# Minimum direct gap and electron affinity of films that contain oxygen

The table holds calculated minimum direct gap and electron affinity of 6 films that contain oxygen. Method: PBEsol. Program: CP2K. The crystal structures were relaxed beforehand with LDA, a different method.

```
crystal          crystal structure    film  minimum direct gap (eV)  electron affinity (eV)
Cu3AgO2(110)                  Cmce   8.7 Å                    0.253                    5.35
LiNbO3(11-20)                  R3c   7.6 Å                    2.682                    4.62
ZrO2(100)                 P4_2/nmc   8.9 Å                    3.145                    2.06
InGaZnO4(11-20)                R3m   6.6 Å                    1.770                    4.69
MgO(001)                 rock salt  10.4 Å                    3.908                    1.27
HfO2(010)                   P2_1/c   7.7 Å                    2.022                    1.58
```

Crystals with a larger electron affinity mostly have a smaller minimum direct gap. LiNbO3(11-20) and HfO2(010) break the trend. The electron affinity is larger for LiNbO3(11-20) (4.62 eV) than for HfO2(010) (1.58 eV). The minimum direct gap is larger for LiNbO3(11-20) (2.682 eV) than for HfO2(010) (2.022 eV).